Calculated Debye temperature, effective electron mass and elastic constant C44 of crystals with the cubic perovskite structure

For 8 crystals with the cubic perovskite structure, the Debye temperature, effective electron mass and elastic constant C44 were calculated with LAK, using VASP, and are collected in the table that follows.

\begin{tabular}{lrrr}
\hline
crystal & elastic Debye temperature (K) & electron mass (mₑ) & C44 (GPa) \\
\hline
SrTiO3 & 679.04 & 0.65 & 109 \\
BaSnO3 & 516.47 & 0.20 & 109 \\
SrHfO3 & 520.62 & 0.50 & 90 \\
TiGeO3 & 638.77 & 0.31 & 84 \\
SrZrO3 & 581.16 & 0.53 & 79 \\
SrHfS3 & 336.19 & 0.29 & 34 \\
SrHfSe3 & 253.84 & 0.25 & 26 \\
KPbCl3 & 157.70 & 0.31 & 3 \\
\hline
\end{tabular}

On the whole, crystals with a higher elastic constant C44 also have a higher Debye temperature. Consider, as a counterexample, BaSnO3 and TiGeO3. The elastic constant C44 is 109 GPa for BaSnO3 and 84 GPa for TiGeO3, whereas the Debye temperature is 516.47 K and 638.77 K, so the Debye temperature of BaSnO3 is lower despite its higher elastic constant C44. As one element descends its group in the series SrTiO3 109 GPa, SrZrO3 79 GPa, SrHfO3 90 GPa, the elastic constant C44 shows no consistent rise or fall.